Maximum atomic spin moment and gap between filled and empty levels for a set of point defects in crystals that contain oxygen

The table lists the maximum atomic spin moment and gap between filled and empty levels of 7 point defects in crystals that contain oxygen, calculated with PBE0 in the unnamed code. Structural relaxation was carried out beforehand with PBEsol.

```
crystal     crystal structure                                      defect  max. spin moment of an atom (μB)  gap between filled and empty levels (eV)
ScZnAlO4                  R3m                Al vacancy, cell of 27 atoms                             0.456                                      0.82
YNbO4                    P2/c            Y interstitial, cell of 25 atoms                             0.330                                      1.07
Sc3Zn2InO8                 Cm  Zn vacancy (site 1 of 2), cell of 27 atoms                             0.606                                      2.07
SrHfTiPbO6                I-4                   V-doped, cell of 40 atoms                             0.827                                      0.00
KLaRu2O6                 Amm2                  Sb-doped, cell of 30 atoms                             1.000                                      1.28
MgZn2O3                    Cm                  Cu-doped, cell of 36 atoms                             0.776                                      3.70
LuAsO4               I4_1/amd                  Ge-doped, cell of 48 atoms                             0.199                                      1.26
```

Sorting the crystals by maximum atomic spin moment does not produce any clear ordering in gap between filled and empty levels. Grouping the table by whether the crystals contain zinc gives a mean gap between filled and empty levels of 2.20 eV for those 3 crystals and 0.90 eV for the others. Of the crystals in the table, Cu-doped MgZn2O3 has the largest gap between filled and empty levels (3.70 eV) and V-doped SrHfTiPbO6 the smallest gap between filled and empty levels (0.00 eV).